Below you'll find work function and mean nearest-neighbour distance of 14 films with (001) faces that contain molybdenum, as calculated with PBE in CP2K.

| crystal | crystal structure | film | work function (eV) | mean nearest-neighbour distance (Å) |
|---|---|---|---|---|
| Pt2Mo(001) | Immm | 16.7 Å | 5.42 | 2.7377 |
| Nb2W4Mo3(001) | – | 14 Å, Nb at the surface | 3.75 | 2.7294 |
| Ta2W4Mo3(001) | – | 14 Å, Ta at the surface | 4.10 | 2.7229 |
| WMo2(001) | Fmmm | 20.0 Å | 4.02 | 2.7128 |
| W2Mo(001) | Fmmm | 20.2 Å | 4.87 | 2.7117 |
| MoGeAs(001) | – | 8 Å, As at the surface | 4.86 | 2.7050 |
| WMo(001) | Imma | 13.3 Å | 4.63 | 2.6945 |
| MoGe2(001) | – | 8 Å, Ge at the surface | 4.60 | 2.6860 |
| AlMoGe(001) | – | 8 Å, Al at the surface | 3.56 | 2.6532 |
| Ru2W4Mo3(001) | – | 14 Å, Ru at the surface | 4.20 | 2.6528 |
| W3Mo2Si10(001) | Fmmm | 11.4 Å | 4.46 | 2.5478 |
| Ni2Mo(001) | Immm | 7.6 Å | 5.01 | 2.5328 |
| W2MoSi6(001) | C222 | 19.8 Å | 4.43 | 2.5254 |
| CoMo2S4(001) | C2/m | 5.4 Å | 5.11 | 2.2695 |

Comparing mean nearest-neighbour distance with work function across the table, I don't see a clear pattern. Between WMo2(001) and MoGeAs(001) there is little difference in mean nearest-neighbour distance (2.7128 Å vs. 2.7050 Å), but a clear one in work function (4.02 eV vs. 4.86 eV).